The table below lists the maximum shift of a host atom, maximum atomic spin moment, outward shift of the neighbours and defect formation energy of 11 gallium vacancies in crystals that contain gallium, as calculated with PBE in GPAW.

```
crystal     crystal structure                                                       defect  max. shift of a host atom (Å)  max. spin moment of an atom (μB)  mean outward shift of neighbours (Å)  defect formation energy (eV)
Ga2CdS4                   I-4                   Ga vacancy (site 2 of 2), cell of 34 atoms                          0.108                              0.32                                  0.01                         5.487
Mn2Al2GaGe               P4mm                                 Ga vacancy, cell of 23 atoms                          0.117                              2.16                                 -0.04                         2.333
MnGa2S4                   I-4                   Ga vacancy (site 1 of 2), cell of 34 atoms                          0.134                              4.11                                  0.11                         3.748
Ga2FeSe4                P-42m                                 Ga vacancy, cell of 27 atoms                          0.197                              3.22                                 -0.11                         2.401
MnGa4                   Im-3m                                 Ga vacancy, cell of 29 atoms                          0.211                              1.03                                  0.09                         1.028
GaF3                     R-3c                                 Ga vacancy, cell of 31 atoms                          0.612                              0.37                                 -0.02                         3.279
Ga2CdTe4                  I-4                   Ga vacancy (site 2 of 2), cell of 34 atoms                          0.800                              0.09                                 -0.55                         2.318
ZnGa2Te4                  I-4                   Ga vacancy (site 2 of 2), cell of 34 atoms                          0.878                              0.19                                 -0.49                         2.062
GaInSe2                     –                          Ga vacancy, sheet, cell of 31 atoms                          1.207                              0.03                                 -0.61                         2.366
Ga7Te10                   R32                   Ga vacancy (site 1 of 3), cell of 33 atoms                          1.430                              0.05                                  0.15                         1.083
Ga2SeS                      –  Ga vacancy (next to 1 Ga and 3 Se), sheet, cell of 35 atoms                          1.440                              0.14                                 -0.29                         2.425
```

The maximum shift of a host atom ranges from 0.108 Å for the Ga vacancy in Ga2CdS4 to 1.440 Å for the Ga vacancy in Ga2SeS. As a rule, though not without exceptions, the crystals with the larger maximum shift of a host atom are those with the smaller maximum atomic spin moment. This does not hold for the Ga vacancy in Ga2FeSe4 and the Ga vacancy in Ga2CdS4. The maximum shift of a host atom is 0.197 Å for the Ga vacancy in Ga2FeSe4 and 0.108 Å for the Ga vacancy in Ga2CdS4, whereas the maximum atomic spin moment is 3.22 μB for the Ga vacancy in Ga2FeSe4 and 0.32 μB for the Ga vacancy in Ga2CdS4, so that the maximum atomic spin moment of the Ga vacancy in Ga2FeSe4 is larger. A further exception concerns the Ga vacancy in Ga2SeS and the Ga vacancy in GaInSe2: the Ga vacancy in Ga2SeS has the larger maximum shift of a host atom (1.440 Å against 1.207 Å), yet its maximum atomic spin moment (0.14 μB) is larger than that of the Ga vacancy in GaInSe2 (0.03 μB). For the 3 crystals in the table that contain manganese, the mean maximum shift of a host atom amounts to 0.154 Å. The remaining crystals average 0.834 Å.